### Results for crystals of four elements: electronic permittivity, band gap and mean nearest-neighbour distance

This table gives calculated values of the electronic permittivity, band gap and mean nearest-neighbour distance for 6 crystals of four elements. The calculations used LDA+U and were carried out in the unnamed code.

```
crystal    structure  electronic relative permittivity  band gap (eV)  mean nearest-neighbour distance (Å)
La2MgSiO6        R-3                               4.7            3.9                                1.939
La2MgGeO6        R-3                               4.8            4.4                                1.997
La2MgTiO6        R-3                               5.2            3.6                                2.032
SrMgTi2O6      Fm-3m                               5.8            2.0                                2.071
Sr4TiSnO8       C2/m                               4.3            3.6                                2.084
La2MgHfO6        R-3                               4.8            4.3                                2.102
```

Among the crystals in the table, La2MgHfO6 has the largest mean nearest-neighbour distance, at 2.102 Å, and La2MgSiO6 has the smallest mean nearest-neighbour distance, at 1.939 Å. The band gap does not follow the mean nearest-neighbour distance in any recognizable way across the crystals listed.